### Crystals of space group P3m1 that contain carbon compared by minimum optical phonon frequency, lattice parameter a and maximum zone-centre phonon frequency without LO shift

Using UPET and PET-OMat-S, the minimum optical phonon frequency, lattice parameter a and maximum zone-centre phonon frequency without LO shift were calculated for 7 crystals of space group P3m1 that contain carbon, as listed in the table below.

| crystal | min. optical phonon at Γ (cm⁻¹) | a (Å) | max. phonon at Γ, no LO shift (cm⁻¹) |
|---|---|---|---|
| Zr4Ta2CN5 | 51.4 | 3.1492 | 561 |
| TiRu3CN3 | −118.7 | 2.9583 | 644 |
| HfSnC2 | 41.0 | 3.6066 | 658 |
| Ti2Mo2CN3 | 107.7 | 2.8809 | 662 |
| HfMoCN | 151.4 | 3.0339 | 728 |
| HfSi5Ge3C3 | −80.8 | 3.0767 | 833 |
| MoSi3C4 | 101.3 | 3.0895 | 840 |

The minimum optical phonon frequency and the lattice parameter a vary largely independently of each other across the table. A quick guide to reading the table: any frequency listed with a minus sign is really imaginary, and an imaginary frequency tells us the structure isn't stable in this form.